Computed lattice parameter a, elastic constant C33, elastic constant C13 and transverse speed of sound across crystals of space group I4/m that contain nitrogen

Below are 7 crystals of space group I4/m that contain nitrogen with their lattice parameter a, elastic constant C33, elastic constant C13 and transverse speed of sound. All values were calculated with PET-OMat-S using UPET.

```
crystal,a (Å),C33 (GPa),C13 (GPa),transverse speed of sound (km/s)
Nb4CN4,7.0432,573.1,182.11,3.99
HfV4N5,6.7847,650.9,117.86,4.29
V5CN4,6.5590,616.0,156.94,4.87
Sc4InN5,7.2057,331.5,109.14,5.02
Sc4GaN5,7.0695,341.4,112.48,5.18
YSc4N5,7.2705,352.9,96.34,5.53
Sc4AlN5,7.0109,364.6,112.47,5.92
```

Values of lattice parameter a range from 6.5590 Å for V5CN4 to 7.2705 Å for YSc4N5. On the whole, the elastic constant C33 falls as the lattice parameter a rises. For Nb4CN4 and Sc4AlN5 the order is different: Nb4CN4 has the larger lattice parameter a (7.0432 Å versus 7.0109 Å), while its elastic constant C33 (573.1 GPa) is higher than that of Sc4AlN5 (364.6 GPa). With one element replaced by the next one down its group each time, the lattice parameter a rises throughout: Sc4AlN5 7.0109 Å, Sc4GaN5 7.0695 Å, Sc4InN5 7.2057 Å.